Calculated values of the Debye temperature, Fermi velocity, longitudinal speed of sound and Poisson's ratio for 10 crystals of three elements are summarized below. The calculations used PBEsol as implemented in the unnamed plane-wave code.

```
crystal  structure  elastic Debye temperature (K)  mean Fermi velocity (×10⁵ m/s)  longitudinal speed of sound (km/s)  Poisson's ratio
AgAuSn2      P-3m1                         175.69                          10.492                                3.30            0.375
Cd2TeSe       R-3m                         213.46                           4.895                                3.64            0.323
Ti2RuMo     P4/mmm                         429.41                           4.882                                6.20            0.326
TiPtSi2       Pmmm                         308.08                           4.599                                5.13            0.387
TaCo2Ag     P4/mmm                         409.38                           4.216                                5.41            0.297
TiTaGe2     P4/mmm                         318.05                           4.131                                4.89            0.331
MnCo2Sb    Heusler                         405.26                           3.643                                5.49            0.313
TiVGe2        Imm2                         318.10                           3.561                                5.31            0.381
RuWGe2     Heusler                         269.52                           3.559                                4.79            0.402
NbCu2Ir     P4/mmm                         288.54                           3.436                                4.80            0.388
```

The Debye temperature ranges from 175.69 K for AgAuSn2 to 429.41 K for Ti2RuMo. In general, the Debye temperature is higher where the longitudinal speed of sound is higher, with some exceptions. Compared with TiTaGe2, TiPtSi2 has a higher longitudinal speed of sound (5.13 km/s versus 4.89 km/s) but a Debye temperature that is lower (308.08 K versus 318.05 K), contrary to the general tendency.